## Crystals with the zinc-blende structure and their density, minimum direct gap and lattice parameter a

The table lists the density, minimum direct gap and lattice parameter a of 7 crystals with the zinc-blende structure. We calculate all values with LAK in VASP 6.6.1.

| crystal | density (g/cm³) | minimum direct gap (eV) | a (Å) |
|---|---|---|---|
| AlN | 3.24 | 5.3 | 4.3804 |
| AlP | 2.32 | 4.4 | 5.4973 |
| MgTe | 3.64 | 3.2 | 6.5190 |
| AlAs | 3.59 | 2.9 | 5.7324 |
| AlSb | 4.01 | 1.9 | 6.2670 |
| TiGe | 3.81 | 0.6 | 5.9455 |
| CdO | 6.20 | 0.2 | 5.1630 |

The density ranges from 2.32 g/cm³ for AlP up to 6.20 g/cm³ for CdO. Most crystals follow one pattern here: the larger the minimum direct gap, the lower the density. The trend breaks for AlN and AlP. Although the minimum direct gap of AlN is larger (5.3 eV, compared with 4.4 eV for AlP), the density of AlN is higher (3.24 g/cm³, compared with 2.32 g/cm³). Along AlN 3.24 g/cm³, AlP 2.32 g/cm³, AlAs 3.59 g/cm³, AlSb 4.01 g/cm³, where each step swaps one element for the next member of its group, the density shows no consistent trend.